Calculations with GFN1-xTB in tblite 0.8.0 gave the maximum shift of a host atom and outward shift of the neighbours of the 9 carbon vacancies in crystals that contain nitrogen in this table.

| crystal | crystal structure | defect | max. shift of a host atom (Å) | mean outward shift of neighbours (Å) |
|---|---|---|---|---|
| Ti4CN3 | P-3m1 | C vacancy, cell of 31 atoms | 0.03 | -0.029 |
| V3CN2 | P-3m1 | C vacancy, cell of 23 atoms | 0.10 | -0.100 |
| Ti2CN | R-3m | C vacancy, cell of 31 atoms | 0.03 | -0.012 |
| Ti4CN | Cmmm | C vacancy, cell of 23 atoms | 0.05 | -0.034 |
| V4C3N | Pm-3m | C vacancy, cell of 31 atoms | 0.08 | -0.073 |
| HfTi3C2N2 | Pmm2 | C vacancy (next to 6 Ti), cell of 31 atoms | 0.05 | -0.025 |
| Ti3CN2 | Immm | C vacancy, cell of 29 atoms | 0.04 | -0.037 |
| Ti5C2N3 | C2/m | C vacancy, cell of 29 atoms | 0.05 | -0.026 |
| Ti4C3N | R-3m | C vacancy (site 2 of 2), cell of 31 atoms | 0.02 | 0.006 |

At 0.10 Å, the maximum shift of a host atom of the C vacancy in V3CN2 is the largest. At 0.02 Å, that of the C vacancy in Ti4C3N is the smallest. As a tendency, the outward shift of the neighbours is smaller where the maximum shift of a host atom is larger. An exception: the C vacancy in HfTi3C2N2 has a larger maximum shift of a host atom than the C vacancy in Ti4CN3 (0.05 Å against 0.03 Å), and still its outward shift of the neighbours of -0.025 Å is larger than that of the C vacancy in Ti4CN3, -0.029 Å.